## Films that contain gallium: ionisation energy, surface energy and band gap

In the following table, 8 films that contain gallium are compared by their ionisation energy, surface energy and band gap. These values come from calculations with PBEsol in Quantum ESPRESSO 7.5.

```
crystal,crystal structure,film,ionisation energy (eV),surface energy (J/m²),band gap (eV)
Ga4CdAs4S(11-20),R3m,6.0 Å,5.2,0.7,0.47
VGaS4(110),Cmcm,16.9 Å,4.4,0.8,0.61
GaInN2(010),Cm,10.1 Å,5.5,1.6,0.84
Al2Ga3As5(100),I-4m2,8.0 Å,5.1,0.7,0.95
AlGaCu2O4(11-20),P-3m1,5.8 Å,4.8,1.2,1.02
GaAlN2(11-20),R3m,6.3 Å,5.8,2.2,2.04
LiGaO2(010),Pna2_1,9.6 Å,6.5,1.3,2.85
GaSiO3(11-20),P-31m,9.4 Å,7.4,1.2,3.29
```

When the crystals are compared, those with a higher ionisation energy usually also show a larger band gap, though there may be exceptions. Ga4CdAs4S(11-20) departs from this tendency: its ionisation energy is higher than that of AlGaCu2O4(11-20) (5.2 eV against 4.8 eV), yet its band gap is smaller (0.47 eV against 1.02 eV).